Calculated basal-plane Drude plasma energy, c-axis product of resistivity and mean free path, c-axis phonon-limited resistivity at 300 K and mean nearest-neighbour distance for crystals of space group I4mm

Listed below are 8 crystals of space group I4mm together with their basal-plane Drude plasma energy, c-axis product of resistivity and mean free path, c-axis phonon-limited resistivity at 300 K and mean nearest-neighbour distance, each obtained from an r2SCAN calculation in the unnamed code.

```
crystal    basal-plane Drude plasma energy (eV)  c-axis product of resistivity and mean free path (×10⁻¹⁶ Ω m²)  c-axis phonon-limited resistivity at 300 K (μΩ cm)  mean nearest-neighbour distance (Å)
SnP                                       8.847                                                          69.114                                               47.48                                2.609
SrGa3Pt                                   5.968                                                          17.782                                               23.00                                2.667
SrMg2InGe                                 4.707                                                          59.165                                               38.09                                2.889
SrMg2AlIn                                 4.788                                                          14.374                                               16.54                                2.939
BaIn2AuGe                                 4.969                                                          53.651                                               60.40                                2.859
BaAl2AuGe                                 4.509                                                          76.729                                              106.96                                2.758
SnAs                                      8.604                                                          93.954                                               73.03                                2.702
BaAl3Cu                                   5.391                                                          21.153                                               31.60                                2.756
```

Crystals with a larger mean nearest-neighbour distance tend, on the whole, to have a lower basal-plane Drude plasma energy. One departure from the trend involves SrMg2AlIn and BaAl2AuGe. The mean nearest-neighbour distance is 2.939 Å for SrMg2AlIn and 2.758 Å for BaAl2AuGe, whereas the basal-plane Drude plasma energy is 4.788 eV and 4.509 eV respectively, so the basal-plane Drude plasma energy of SrMg2AlIn is higher despite its larger mean nearest-neighbour distance. Of the crystals listed, SrMg2AlIn has the largest mean nearest-neighbour distance, at 2.939 Å, and SnP the smallest mean nearest-neighbour distance, at 2.609 Å.